Point defects in crystals that contain aluminium: calculated maximum shift of a host atom and defect formation energy

For 12 point defects in crystals that contain aluminium, the maximum shift of a host atom and defect formation energy were calculated with MACE-MPA-0 using MACE, and the values are given below.

```
crystal     crystal structure                                                                  defect  max. shift of a host atom (Å)  defect formation energy (eV)
Sc2AlN3                  Cmcm                                     Sc-on-Al antisite, cell of 24 atoms                            0.1                         -1.82
Al3InSb2P2                 Cm                       P-on-Sb antisite (next to 4 Al), cell of 32 atoms                            0.3                         -0.61
AlGaB2P4                 P3m1                        Ga-on-B antisite (site 2 of 2), cell of 32 atoms                            0.4                         -0.39
Al2AsP                  P-4m2                                      As-on-P antisite, cell of 32 atoms                            0.1                          0.29
AlAg                     Pmmn   Ag vacancy, −1.2% biaxial strain in the (010) plane, cell of 31 atoms                            0.1                          0.68
AlSb                       P1                              Sb vacancy (site 5 of 5), cell of 29 atoms                            0.4                          0.94
AlP                     I-4m2      P vacancy, −2% biaxial strain in the (001) plane, cell of 31 atoms                            0.4                          1.96
Al2PN                     R3m  P vacancy, +0.75% biaxial strain in the (0001) plane, cell of 27 atoms                            0.4                          1.99
AlGa4As5                  R3m                              Ga vacancy (site 3 of 4), cell of 29 atoms                            0.2                          2.75
Al2Ga2InN5                R3m                              Ga vacancy (site 2 of 2), cell of 29 atoms                            0.3                          6.69
Be2Al3GaO8                 Pm                               O vacancy (site 6 of 8), cell of 41 atoms                            0.2                          7.44
Al2Cd3SnO8                 Cm                              Al vacancy (site 2 of 2), cell of 27 atoms                            0.3                         10.47
```

Of all entries, the Al vacancy in Al2Cd3SnO8 has the highest defect formation energy, at 10.47 eV, while the Sc-on-Al antisite in Sc2AlN3 has the lowest, at -1.82 eV. No clear relation between the defect formation energy and the maximum shift of a host atom is seen in this table. A mean defect formation energy of 0.65 eV is found for the 5 crystals that contain phosphorus, compared with 3.88 eV for the rest. The defects are taken as neutral, and their energies refer to atoms exchanged with the pure elements.